# Point defects in crystals that contain tungsten: maximum shift of a host atom and gap between filled and empty levels

Collected here are 11 point defects in crystals that contain tungsten together with their maximum shift of a host atom and gap between filled and empty levels, as calculated in VASP with PBE+D3(BJ).

```
crystal    crystal structure                                            defect  max. shift of a host atom (Å)  gap between filled and empty levels (eV)
WMo3Se8                 Pmm2        Se vacancy (site 1 of 4), cell of 23 atoms                            0.1                                      0.23
WMo3S8                  Pmm2  S-on-Mo antisite (site 3 of 3), cell of 24 atoms                            0.1                                      0.05
W2TeS3                  P3m1                  W interstitial, cell of 25 atoms                            1.0                                      0.00
WSeS                   P-3m1                Se-on-S antisite, cell of 24 atoms                            0.0                                      0.74
WMoSe2S2               P-6m2                       S vacancy, cell of 23 atoms                            0.0                                      0.28
W2Mo2SeS7                 Cm  Se-on-W antisite (next to 6 S), cell of 24 atoms                            0.1                                      0.06
W5Se4S6                   Cm  Se-on-S antisite (site 4 of 6), cell of 30 atoms                            0.0                                      0.88
W2Mo2Se7S               P3m1  W-on-Mo antisite (site 2 of 2), cell of 36 atoms                            0.0                                      0.69
WMoP2Cl2                P3m1        P vacancy (next to 3 Mo), cell of 23 atoms                            0.1                                      0.00
WMoSeS3                 P3m1         S vacancy (site 3 of 6), cell of 35 atoms                            0.0                                      0.13
W3MoSeS7                P3m1         W vacancy (site 3 of 3), cell of 47 atoms                            0.1                                      0.00
```

On the whole, the gap between filled and empty levels is smaller where the maximum shift of a host atom is larger, although the rule is not strict. The Se vacancy in WMo3Se8 and the S vacancy in WMoSeS3 provide a counterexample. The maximum shift of a host atom of the Se vacancy in WMo3Se8 is larger (0.1 Å against 0.0 Å), but the gap between filled and empty levels of the Se vacancy in WMo3Se8 is larger (0.23 eV against 0.13 eV). If we separate the 8 crystals that contain molybdenum from the rest, their mean gap between filled and empty levels is 0.18 eV, compared with 0.54 eV for the rest.